A table of change in volume per atom and distance to the site's neighbours for point defects in crystals that contain tungsten

For 16 point defects in crystals that contain tungsten, the change in volume per atom and distance to the site's neighbours were calculated with PBE+D3(BJ). The calculations were done in VASP 6.6.1. The table shows the results.

| crystal | crystal structure | defect | change in volume (%) | mean distance to neighbours (Å) |
|---|---|---|---|---|
| HfW3S8 | P-6m2 | Sb-doped, cell of 36 atoms | 2.94 | 2.623 |
| WMoSe2S2 | P3m1 | Bi-doped, +1.5% biaxial strain in the (0001) plane, cell of 24 atoms | 2.62 | 2.867 |
| W4Se7S | P3m1 | Ga-doped, cell of 36 atoms | 1.20 | 2.611 |
| W3MoSeS7 | P3m1 | Sb-doped, cell of 48 atoms | 0.60 | 2.777 |
| WMoS4 | P-6m2 | Ta-doped, cell of 24 atoms | 0.39 | 2.434 |
| TaWMo2Se8 | P3m1 | Sb-doped, cell of 36 atoms | 0.22 | 2.916 |
| VWSe2S2 | P-6m2 | Br-doped, cell of 24 atoms | 0.17 | 2.611 |
| V2W2SeS7 | Pm | 14.3% Cl | 0.16 | 2.408 |
| Nb2WMoS8 | P3m1 | 25% Ta | 0.16 | 2.450 |
| NbW3Se8 | Pmm2 | Mo-doped, cell of 24 atoms | -0.05 | 2.540 |
| W3MoSe8 | Pmm2 | 6.25% Br | -0.23 | 2.620 |
| W2TeSe3 | P3m1 | I-doped, cell of 36 atoms | -0.23 | 2.766 |
| WSeS | P-6m2 | P-doped, cell of 36 atoms | -0.45 | 2.436 |
| WMo3S8 | Pmm2 | Fe-doped, cell of 24 atoms | -0.55 | 2.324 |
| TaWTeS3 | P3m1 | 8.33% N | -0.87 | 2.039 |
| WMo3Se2S6 | P3m1 | 25% N | -3.05 | 2.049 |

The columns for distance to the site's neighbours and change in volume per atom show a trend. The change in volume per atom mostly increases as the distance to the site's neighbours increases. The trend does not hold for I-doped W2TeSe3 and Ta-doped WMoS4. I-doped W2TeSe3 has a distance to the site's neighbours of 2.766 Å, while Ta-doped WMoS4 has 2.434 Å. However, I-doped W2TeSe3 has a change in volume per atom of -0.23 %, which is smaller than the 0.39 % of Ta-doped WMoS4. The mean distance to the site's neighbours differs between two groups. It is 2.469 Å for the 12 crystals that contain sulfur. It is 2.711 Å for the others.